## Computed band gaps of some crystals that contain titanium

Calculations with HSE06 in the unnamed plane-wave code give the band gaps of the 10 crystals that contain titanium collected in the table. The calculations use structures that had previously been relaxed with PBEsol. The column for mean atomic mass is included for comparison. It is fixed by the formula rather than obtained from the calculations.

```
crystal     structure  band gap (eV)  mean atomic mass (u)
TiTa3N4         P-6m2          0.000                  80.8
HfTiTa2O8        C222          0.000                  59.7
Ti2NiSe2S2       C2/m          0.000                  53.8
BaTi2PbO6        I4mm          3.178                  53.6
BaTi2PbO6      P4/mmm          3.124                  53.6
La2TiFeO6       Fm-3m          0.000                  47.8
Sr2TiMoO6      P4/mmm          0.000                  41.5
HfTi3O8          Amm2          4.475                  37.5
CaTiO3           P4mm          3.783                  27.2
Sc2TiSiO7          Cm          5.945                  25.3
```

A similar mean atomic mass does not mean a similar band gap. For Ti2NiSe2S2 the values are 53.8 u and 0.000 eV, for BaTi2PbO6 (I4mm) they are 53.6 u and 3.178 eV. On the whole, the band gap is smaller where the mean atomic mass is higher, though the tendency is not without exceptions. The tendency has exceptions. One is BaTi2PbO6 (I4mm), which has a higher mean atomic mass than Sr2TiMoO6 (53.6 u against 41.5 u) but a band gap of 3.178 eV, larger than the 0.000 eV of Sr2TiMoO6. Calculations of this kind do not show whether all of these crystals can actually be made, and some of them exist only on paper.